## The volume per atom, maximum atomic spin moment and formation energy of crystals that contain fluorine

For 9 crystals that contain fluorine, the table gives the volume per atom, maximum atomic spin moment and formation energy. The values come from calculations with PBE+U, carried out in VASP. The column of mean atomic masses is taken from the formulas rather than computed.

```
crystal	volume per atom (Å³)	mean atomic mass (u)	max. spin moment of an atom (μB)	formation energy (eV/atom)
V3O5F (Pc)	10.8	28.0	1.9	-2.61
YNi2F8 (I-42m)	12.1	32.6	2.0	-2.89
SrCrFeF7 (C2/c)	13.2	32.8	3.8	-3.24
BaCrCuF7 (C2)	13.8	38.6	2.9	-3.06
V2Fe2O3F9 (P1)	14.0	27.0	4.3	-2.61
Rb2CoNiF6 (P4/mmm)	14.4	40.3	2.8	-2.64
Rb3FeNi2F9 (P6_3/mmc)	15.1	40.0	3.8	-2.70
K3MnCo2F9 (P6_3/mmc)	15.2	30.7	4.7	-2.78
Ba2CrFeF9 (P2_1)	15.8	42.6	3.8	-3.51
```

Among these crystals, Ba2CrFeF9 reaches the largest volume per atom. The crystal with the smallest volume per atom is V3O5F. Crystals with a larger volume per atom tend to have a larger maximum atomic spin moment as well.

One exception is Rb2CoNiF6. Its volume per atom of 14.4 Å³ exceeds the 13.2 Å³ of SrCrFeF7, but its maximum atomic spin moment (2.8 μB) is smaller than that of SrCrFeF7 (3.8 μB). The tendency also fails for Rb3FeNi2F9 and V2Fe2O3F9. The volume per atom is larger for Rb3FeNi2F9 (15.1 Å³) than for V2Fe2O3F9 (14.0 Å³). The maximum atomic spin moment, by contrast, is smaller for Rb3FeNi2F9 (3.8 μB) than for V2Fe2O3F9 (4.3 μB). The volume per atom hardly separates BaCrCuF7 (13.8 Å³) from V2Fe2O3F9 (14.0 Å³). The maximum atomic spin moment does, with 2.9 μB against 4.3 μB.